The values in the table are not measured but calculated: maximum zone-centre phonon frequency without LO shift, band gap, volume per atom and minimum optical phonon frequency for 17 crystals of three elements, obtained with PBEsol+D3 in SIESTA.

| crystal | structure | max. phonon at Γ, no LO shift (cm⁻¹) | band gap (eV) | volume per atom (Å³) | min. optical phonon at Γ (cm⁻¹) |
|---|---|---|---|---|---|
| KPbF3 | cubic perovskite | 270.2 | 2.7 | 21.2 | -136.98 |
| Cd2PbS3 | I-4m2 | 292.9 | 1.3 | 27.0 | 12.72 |
| Ga2TeSe | P-6m2 | 304.6 | 0.0 | 27.1 | 21.86 |
| AgAuS | Cmcm | 272.7 | 0.0 | 18.3 | 27.62 |
| Cd4TeSe3 | P-43m | 198.6 | 0.6 | 29.0 | 29.88 |
| ZnCdTe2 | R3m | 188.5 | 0.9 | 30.6 | 34.89 |
| Mg4TeS3 | P3m1 | 396.1 | 1.4 | 24.8 | 41.24 |
| Mg2TeSe | Pmn2_1 | 309.8 | 2.1 | 29.2 | 42.91 |
| Zn4TeSe3 | P-43m | 232.6 | 1.2 | 23.6 | 47.78 |
| CdZnS2 | R3m | 343.6 | 1.5 | 21.6 | 53.16 |
| MgCdCl4 | P2/m | 326.2 | 3.8 | 22.7 | 65.57 |
| BaIF | P4/nmm | 252.7 | 4.0 | 27.3 | 69.13 |
| KIO4 | I4_1/a | 765.5 | 1.9 | 16.6 | 70.60 |
| Ga3AlAs4 | I-42m | 365.8 | 0.9 | 22.8 | 73.62 |
| Si2PbC3 | P3m1 | 875.5 | 0.2 | 12.8 | 104.71 |
| Ca2AsCl | R-3m | 247.6 | 1.3 | 25.0 | 106.56 |
| Ba2GeO4 | I4/mmm | 521.0 | 2.2 | 14.7 | 108.64 |

On the whole, the maximum zone-centre phonon frequency without LO shift decreases as the volume per atom increases. Not every pair follows this. Although Mg2TeSe has a larger volume per atom than Zn4TeSe3 (29.2 Å³ against 23.6 Å³), its maximum zone-centre phonon frequency without LO shift is higher (309.8 cm⁻¹ against 232.6 cm⁻¹). Of the crystals in the table, Si2PbC3 has the highest maximum zone-centre phonon frequency without LO shift, 875.5 cm⁻¹, and ZnCdTe2 the lowest, 188.5 cm⁻¹.

Calculated band gaps from PBEsol+D3 are generally smaller than measured band gaps. In the table of phonon frequencies, a negative entry stands for an imaginary frequency. An imaginary frequency tells us that the structure is not stable in this form.